## Calculated work function and density of states near the Fermi level for films that contain titanium

The table lists work function and density of states near the Fermi level for 10 films that contain titanium, calculated with LDA in VASP 6.6.1. Before these calculations, the structures were relaxed with PBEsol.

| crystal | crystal structure | film | work function (eV) | DOS within 0.2 eV of the Fermi level (states/eV per atom) |
|---|---|---|---|---|
| HfTiN2(10-10) | P-3m1 | 5.3 Å | 4.2 | 0.299 |
| Zr2Ti3Si10(001) | – | 11 Å, Zr at the surface | 3.6 | 0.475 |
| TiSiGe(110) | F222 | 8.4 Å | 4.3 | 0.585 |
| Ti5Sn2Sb8(101) | – | 11 Å, Sn at the surface | 4.3 | 0.662 |
| TiNbRu2(110) | Heusler | 8.7 Å | 4.7 | 0.728 |
| TiGa3(100) | I4/mmm | 7.5 Å | 4.6 | 0.743 |
| HfTiGe2(010) | Amm2 | 7.6 Å | 4.1 | 0.786 |
| LiTiFePt(110) | F-43m | 8.3 Å | 3.9 | 0.962 |
| TiSe(100) | Pnma | 12.8 Å | 5.0 | 1.002 |
| Ti2N(001) | rutile | 4.5 Å | 3.7 | 1.090 |

Of all entries, Ti2N(001) has the highest density of states near the Fermi level (1.090 states/eV per atom) and HfTiN2(10-10) the lowest density of states near the Fermi level (0.299 states/eV per atom). For these crystals, the work function and the density of states near the Fermi level show no evident connection.